Below are 9 crystals that contain cerium. Their maximum zone-centre phonon frequency without LO shift and formation energy were calculated with LDA. The program was VASP 6.6.1.

\begin{tabular}{lrr}
\hline
crystal & max. phonon at Γ, no LO shift (cm⁻¹) & formation energy (eV/atom) \\
\hline
CeO2 (rutile) & 653.63 & -3.6184 \\
CeO2 (I4\_1/amd) & 483.20 & -3.5791 \\
CeO2 (fluorite) & 445.56 & -3.8384 \\
CeSO (half-Heusler) & 333.70 & -2.3707 \\
Ce2ZrS6 (P-3m1) & 300.12 & -1.7646 \\
CeSeO (half-Heusler) & 235.32 & -1.9686 \\
Ce2ZrSe6 (P-3m1) & 212.06 & -1.4067 \\
CeTeO (half-Heusler) & 192.55 & -1.2810 \\
Ce3Ga (Cu3Au type) & 145.27 & -0.2029 \\
\hline
\end{tabular}

Compare the formation energy with the maximum zone-centre phonon frequency without LO shift. Where the formation energy is higher, the maximum zone-centre phonon frequency without LO shift tends to be lower. Not every pair follows the trend. For CeO2 (rutile), the formation energy is -3.6184 eV/atom and the maximum zone-centre phonon frequency without LO shift is 653.63 cm⁻¹. For CeO2 (fluorite), they are -3.8384 eV/atom and 445.56 cm⁻¹. So CeO2 (rutile) has the higher formation energy but the higher maximum zone-centre phonon frequency without LO shift. No crystal in the table has a formation energy above that of Ce3Ga, which is -0.2029 eV/atom. No crystal has one below that of CeO2 (fluorite), which is -3.8384 eV/atom.